Computed electron mean free path at 300 K, electron–phonon coupling constant and c-axis Drude plasma energy for a set of crystals that contain copper

The following table lists 6 crystals that contain copper together with their electron mean free path at 300 K, electron–phonon coupling constant and c-axis Drude plasma energy, values that were obtained from PBEsol calculations carried out in the unnamed plane-wave code. It should be kept in mind that the mean atomic mass is determined by the formula and is not an outcome of the calculations.

| crystal | structure | mean atomic mass (u) | electron mean free path at 300 K (nm) | electron–phonon coupling λ | c-axis Drude plasma energy (eV) |
|---|---|---|---|---|---|
| InCu2 | P4/nmm | 80.6 | 15.1 | 0.354 | 8.760 |
| Al2CuPt | P3m1 | 78.1 | 13.6 | 0.311 | 7.116 |
| Al3Cu | I4/mmm | 36.1 | 13.3 | 0.434 | 10.044 |
| NiCu2Pt | I4/mmm | 95.2 | 12.8 | 0.223 | 5.214 |
| CuPt3 | P-6m2 | 162.2 | 7.9 | 0.364 | 5.701 |
| CuRuW2 | I4/mmm | 133.1 | 3.4 | 1.570 | 3.763 |

The highest c-axis Drude plasma energy in the table is found for Al3Cu, namely 10.044 eV, and the lowest for CuRuW2, namely 3.763 eV. The c-axis Drude plasma energy and the electron mean free path at 300 K broadly move together in this set, so that crystals with a higher c-axis Drude plasma energy mostly show a longer electron mean free path at 300 K as well. An exception can be seen in Al3Cu compared with InCu2, since Al3Cu has a higher c-axis Drude plasma energy (10.044 eV as opposed to 8.760 eV) but a shorter electron mean free path at 300 K (13.3 nm as opposed to 15.1 nm).